Minimum direct gap and electron affinity of films with (11-20) faces: calculated values

The table lists the minimum direct gap and electron affinity of 12 films with (11-20) faces. I calculated all values with revPBE in SIESTA 5.4.2. The crystal structures used here had been relaxed beforehand with PBEsol.

```
crystal          crystal structure             film  minimum direct gap (eV)  electron affinity (eV)
LuYO3(11-20)                  P3m1            3.6 Å                    3.424                     1.1
ZrZnO3(11-20)                  R3c            5.3 Å                    3.360                     2.9
ScAlN2(11-20)                 P3m1            6.7 Å                    2.452                     1.6
Si2Ge3Sn(11-20)               P3m1  4.1 Å, H-capped                    2.231                     2.7
Hf2SN2(11-20)             P6_3/mmc            7.1 Å                    1.885                     4.0
HgCdSe2(11-20)                P3m1            6.5 Å                    1.735                     3.9
Si5Sn(11-20)                  P3m1  7.9 Å, H-capped                    1.254                     3.4
ZrSiC2(11-20)               P6_3mc            6.6 Å                    0.990                     2.4
B2PN(11-20)                   P3m1            8.6 Å                    0.979                     3.7
ScAlInN3(11-20)               P3m1            9.4 Å                    0.446                     3.4
InCuO2(11-20)                 R-3m            9.9 Å                    0.349                     3.9
MoSi3C4(11-20)                P3m1            6.2 Å                    0.314                     4.3
```

Of the crystals in the table, LuYO3(11-20) has the largest minimum direct gap, at 3.424 eV, and MoSi3C4(11-20) has the smallest minimum direct gap, at 0.314 eV. Where the electron affinity is larger, the minimum direct gap is mostly smaller. An exception to this is Hf2SN2(11-20). Its electron affinity (4.0 eV) is larger than that of ScAlInN3(11-20) (3.4 eV), yet its minimum direct gap (1.885 eV) is larger than the 0.446 eV of ScAlInN3(11-20).